This section reports calculated values of the density of states near the Fermi level and work function for 10 films that contain copper. All calculations were carried out in CP2K at the PBE+D3(BJ) level. Prior to these calculations, the structures had been relaxed with PBE.

<table>
<tr><th>crystal</th><th>crystal structure</th><th>film</th><th>DOS within 0.2 eV of the Fermi level (states/eV per atom)</th><th>work function (eV)</th></tr>
<tr><td>MgAl2Cu(001)</td><td>Cmcm</td><td>14.2 Å</td><td>0.37</td><td>4.41</td></tr>
<tr><td>CuAuSn4Bi4(100)</td><td>C2</td><td>9.9 Å</td><td>0.38</td><td>3.82</td></tr>
<tr><td>Cu2GeSe3(100)</td><td>Imm2</td><td>6.1 Å</td><td>0.39</td><td>5.07</td></tr>
<tr><td>In4CuAg(100)</td><td>I422</td><td>13.7 Å</td><td>0.45</td><td>3.90</td></tr>
<tr><td>Cu3AuSn4(10-10)</td><td>P-3m1</td><td>11.0 Å</td><td>0.47</td><td>4.34</td></tr>
<tr><td>CuSe2(110)</td><td>Pnnm</td><td>7.9 Å</td><td>0.49</td><td>5.08</td></tr>
<tr><td>LuInCu2(110)</td><td>Heusler</td><td>9.3 Å</td><td>0.52</td><td>3.83</td></tr>
<tr><td>LaAl3Cu(100)</td><td>I4mm</td><td>4.3 Å</td><td>0.62</td><td>3.95</td></tr>
<tr><td>CuO(101)</td><td>P4_2/mmc</td><td>5.1 Å</td><td>0.64</td><td>5.54</td></tr>
<tr><td>BaCu(10-10)</td><td>P6_3/mmc</td><td>11.6 Å</td><td>0.74</td><td>2.59</td></tr>
</table>

For the crystals considered here, the density of states near the Fermi level and the work function vary largely independently of each other. Of all crystals listed, BaCu(10-10) shows the highest density of states near the Fermi level (0.74 states/eV per atom). At the other end of the range stands MgAl2Cu(001), with 0.37 states/eV per atom.